Band gap, surface energy and mean nearest-neighbour distance for a set of films that contain zinc

Each row is one of 10 films that contain zinc. The columns give the band gap, surface energy and mean nearest-neighbour distance. These were calculated in Quantum ESPRESSO with LDA.

```
crystal          crystal structure    film  band gap (eV)  surface energy (J/m²)  mean nearest-neighbour distance (Å)
ZnPt3(111)              Cu3Au type   6.7 Å            0.0                  1.924                                2.684
ZnAg3(010)                    C2/m   8.5 Å            0.0                  1.370                                2.630
CaZnBeGe2(100)              P4/nmm   6.1 Å            0.0                  1.107                                2.480
ZnCdO2(11-20)                  R3m   5.0 Å            1.0                  0.989                                1.920
ZnO(100)                  P4_2/mnm  11.1 Å            1.0                  0.829                                1.880
LiZnSb(11-20)               P6_3mc   4.3 Å            0.9                  0.661                                2.576
Zn5Se2S3(11-20)                R3m   5.7 Å            2.3                  0.593                                2.279
ZnHgF4(100)                   Cmmm   3.5 Å            0.7                  0.562                                2.076
Zn2GeS4(101)                 I-42m  14.0 Å            2.4                  0.502                                2.220
ZnHgTeSe(11-20)                R3m   6.4 Å            1.1                  0.268                                2.503
```

The surface energy is highest for ZnPt3(111) (1.924 J/m²) and lowest for ZnHgTeSe(11-20) (0.268 J/m²). The band gap and the surface energy tend to move in opposite directions. A larger band gap mostly goes with a lower surface energy. ZnCdO2(11-20) is an exception. Its band gap is larger than that of ZnHgF4(100) (1.0 eV against 0.7 eV). But its surface energy is higher: 0.989 J/m² against 0.562 J/m².